# Calculated band gap, lattice parameter a, density and formation energy: crystals of space group Fm-3m that contain oxygen

Below are band gap, lattice parameter a, density and formation energy for 7 crystals of space group Fm-3m that contain oxygen. The values were computed with r2SCAN, using VASP 6.6.1.

```
crystal,band gap (eV),a (Å),density (g/cm³),formation energy (eV/atom)
Rb2BiAsO6,0.00,8.1355,6.8,-1.22
Ba2RuSnO6,0.00,8.1623,7.2,-2.24
Ba2ScSnO6,0.00,8.3287,6.1,-2.82
Li2NbBiO6,1.44,8.0257,5.3,-1.85
Li2TaNbO6,2.42,7.8653,5.2,-2.74
Mg2NbAlO6,2.44,7.5585,4.1,-2.68
NaLaHf2O6,3.34,8.1512,7.5,-3.52
```

As a tendency, density is higher in crystals whose lattice parameter a is larger. Compare Ba2ScSnO6 and NaLaHf2O6: lattice parameter an 8.3287 Å against 8.1512 Å, density 6.1 g/cm³ against 7.5 g/cm³. Here the larger lattice parameter a comes with a density that is lower. The mean lattice parameter a is 7.8165 Å among the 3 crystals that contain niobium and 8.1944 Å among the others. Lattice parameter a ranges from 7.5585 Å for Mg2NbAlO6 to 8.3287 Å for Ba2ScSnO6.